**Calculated defect formation energy, outward shift of the neighbours and maximum shift of a host atom of point defects in crystals that contain iodine**

The table lists the defect formation energy, outward shift of the neighbours and maximum shift of a host atom of 7 point defects in crystals that contain iodine, calculated with SevenNet-0+D3(BJ) in SevenNet 0.13.0.

| crystal | crystal structure | defect | defect formation energy (eV) | mean outward shift of neighbours (Å) | max. shift of a host atom (Å) |
|---|---|---|---|---|---|
| Cs3I2Br | Cmmm | Br vacancy, cell of 23 atoms | 2.416 | 0.225 | 0.26 |
| Na6ICl5 | Cmmm | Na vacancy (site 1 of 4), cell of 23 atoms | 3.119 | -0.024 | 0.47 |
| Sb2SeSI2 | Pmn2_1 | S-on-Sb antisite (3-fold site), cell of 24 atoms | 1.467 | -0.004 | 0.24 |
| Sb4Se3SI4 | Pm | Se-on-I antisite (site 3 of 4), cell of 24 atoms | 0.985 | -0.240 | 0.24 |
| SbI3 | P-31m | I vacancy, cell of 23 atoms | 1.424 | 0.211 | 0.21 |
| PbI2 | P6_3mc | I vacancy (site 3 of 4), cell of 35 atoms | 0.344 | 0.007 | 0.10 |
| SbSI | Pnma | Sb-on-I antisite, cell of 24 atoms | 2.045 | -0.121 | 0.15 |

The defect formation energy and the maximum shift of a host atom tend to rise together. Compare the Sb-on-I antisite in SbSI with the Se-on-I antisite in Sb4Se3SI4: the defect formation energy is 2.045 eV and 0.985 eV, so the Sb-on-I antisite in SbSI has the higher defect formation energy. The maximum shift of a host atom of the Sb-on-I antisite in SbSI (0.15 Å) is nevertheless smaller than that of the Se-on-I antisite in Sb4Se3SI4 (0.24 Å). In the table, the Na vacancy in Na6ICl5 has the largest maximum shift of a host atom, at 0.47 Å, and the I vacancy in PbI2 has the smallest maximum shift of a host atom, at 0.10 Å.